Calculated minimum direct gap, effective electron mass and effective hole mass of crystals that contain zirconium

We calculate the minimum direct gap, effective electron mass and effective hole mass of 6 crystals that contain zirconium with PBE, using CP2K, and collect the values in the table below. The crystal structures come from a prior relaxation with rev-vdW-DF2.

| crystal | structure | minimum direct gap (eV) | electron mass (mₑ) | hole mass (mₑ) |
|---|---|---|---|---|
| ZrSn2Pb3O9 | P4mm | 2.280 | 0.35 | 1.5 |
| ZrPbS4 | P3m1 | 0.771 | 0.57 | 0.8 |
| ZrSnS4 | P-3m1 | 1.570 | 0.48 | 0.7 |
| ZrHf2Pb3O9 | P4mm | 2.568 | 0.31 | 0.6 |
| ZrPtSnSe6 | R3 | 0.833 | 1.25 | 0.4 |
| ZrHfPtSe6 | R3 | 0.955 | 0.65 | 0.3 |

- Of all entries, ZrHf2Pb3O9 reaches the largest minimum direct gap (2.568 eV), while ZrPbS4 shows the smallest (0.771 eV).
- Crystals with a larger minimum direct gap mostly have a smaller effective electron mass.
- Counter to this tendency, the effective electron mass of ZrPtSnSe6 (1.25 mₑ) is larger than that of ZrPbS4 (0.57 mₑ), even though the minimum direct gap of ZrPtSnSe6 is larger (0.833 eV vs 0.771 eV).
- The 3 crystals that contain lead have a mean minimum direct gap of 1.873 eV, the others a mean of 1.119 eV.